Each row is one of 20 crystals that contain selenium. The columns give the density and volume per atom. These were calculated in the chgnet package with CHGNet 0.3.0.

\begin{tabular}{lrrr}
\hline
crystal & structure & density (g/cm³) & volume per atom (Å³) \\
\hline
Pt8SeS7 & P1 & 10.780 & 17.946 \\
Bi2SeO2 & I4/mmm & 9.137 & 19.225 \\
RuSe2 & Pnnm & 7.542 & 19.009 \\
PdSe & P4\_2/m & 7.457 & 20.641 \\
NiSe & R3m & 7.087 & 16.127 \\
RuSe2 & rutile & 6.960 & 20.598 \\
GeSnSe2 & Cm & 5.522 & 26.256 \\
MnCu2SnSe4 & I-42m & 5.298 & 24.157 \\
MgZnSe2 & P4/mmm & 5.143 & 19.988 \\
Sn8SeS7 & P2/m & 5.120 & 25.400 \\
Zn2BeTeSe2 & P3m1 & 5.091 & 23.121 \\
TiSe2 & rutile & 4.923 & 23.139 \\
BaSe & rock salt & 4.883 & 36.775 \\
SrIn2Se4 & Cccm & 4.879 & 30.786 \\
MgZn2Te2Se & Imm2 & 4.705 & 28.779 \\
Mg4Se3S & Pm-3m & 3.799 & 20.007 \\
SiSnSe2S2 & C2 & 3.673 & 27.793 \\
MgZnSeS & P3m1 & 3.562 & 23.393 \\
Mg2SeS & P3m1 & 2.637 & 25.135 \\
Na2Se & antifluorite & 2.573 & 26.878 \\
\hline
\end{tabular}

Crystals with a higher density mostly have a smaller volume per atom. GeSnSe2 is an exception. Its density is higher than that of Mg4Se3S (5.522 g/cm³ against 3.799 g/cm³). But its volume per atom is larger: 26.256 Å³ against 20.007 Å³. GeSnSe2 is denser than Mg4Se3S because its atoms are heavier on average. The mean atomic masses are 87.3 u and 45.8 u. This outweighs the larger volume per atom of GeSnSe2. The volume per atom is largest for BaSe (36.775 Å³) and smallest for NiSe (16.127 Å³). TiSe2 and BaSe have nearly the same density, 4.923 g/cm³ and 4.883 g/cm³. Their volume per atom differs clearly: 23.139 Å³ against 36.775 Å³.